In this example, 9 selenium-doped crystals are compared. Their distance to the site's neighbours, change in volume per atom and substitution energy were calculated with PET-OMAD-S+D3(BJ), using UPET 0.3.1.

| crystal | crystal structure | defect | mean distance to neighbours (Å) | change in volume (%) | substitution energy (eV) |
|---|---|---|---|---|---|
| CuInS2 | I-42d | Se-doped, cell of 32 atoms | 2.629 | 1.7 | 1.847 |
| In2AsP | P-4m2 | Se-doped, cell of 24 atoms | 2.695 | 1.5 | -0.321 |
| WMo3S8 | Pmm2 | Se-doped, cell of 24 atoms | 2.501 | 1.0 | 0.649 |
| CdS | zinc blende | Se-doped, cell of 32 atoms | 2.595 | 0.8 | 0.392 |
| MgZn5Te3S3 | P3m1 | Se-doped, cell of 36 atoms | 2.482 | 0.7 | 0.313 |
| GaIn2As3 | I-4m2 | Se-doped, cell of 30 atoms | 2.630 | 0.4 | -0.448 |
| AlP | zinc blende | Se-doped, cell of 54 atoms | 2.493 | 0.3 | -0.569 |
| AlGa2As2P | Imm2 | Se-doped, cell of 30 atoms | 2.513 | 0.2 | -0.427 |
| AlAs | wurtzite | Se-doped, cell of 36 atoms | 2.518 | -0.2 | -0.576 |

In general, the substitution energy tends to be higher where the change in volume per atom is larger. This is a tendency, not a strict rule. The trend does not hold everywhere. Compared with Se-doped CdS, Se-doped In2AsP has a larger change in volume per atom (1.5 % against 0.8 %), but its substitution energy is lower (-0.321 eV against 0.392 eV).

The defect energies are given for neutral defects, with atoms exchanged with the pure elements.